The table lists 13 crystals of three elements with their minimum direct gap and mean nearest-neighbour distance. We calculate all values with PBE in GPAW.

| crystal | structure | minimum direct gap (eV) | mean nearest-neighbour distance (Å) |
|---|---|---|---|
| Ga2SeS | Pmn2_1 | 1.534 | 2.397 |
| NbNO | I4_1md | 1.491 | 1.935 |
| Si2SnO6 | C222 | 3.190 | 1.669 |
| VFeSb | half-Heusler | 0.939 | 2.509 |
| P2TeO8 | Pnnm | 0.157 | 1.592 |
| Li3PS4 | I-42m | 2.773 | 2.218 |
| Ca2HN | P-3m1 | 1.816 | 2.479 |
| CsPbBr3 | I4/mcm | 1.893 | 3.177 |
| YAlN2 | I4_1/amd | 1.188 | 2.052 |
| Al2TlP3 | I-4m2 | 1.073 | 2.431 |
| KTlO2 | R-3m | 1.026 | 2.453 |
| BaSnO3 | R32 | 1.415 | 2.216 |
| LiMgH3 | R3c | 4.326 | 1.925 |

- LiMgH3 has the largest minimum direct gap in the table, at 4.326 eV. P2TeO8 has the smallest, at 0.157 eV.
- Compare the mean nearest-neighbour distance with the minimum direct gap. No clear trend links them in this set.
- A similar mean nearest-neighbour distance does not mean a similar minimum direct gap. NbNO has 1.935 Å and LiMgH3 has 1.925 Å, but the minimum direct gap is 1.491 eV for NbNO and 4.326 eV for LiMgH3.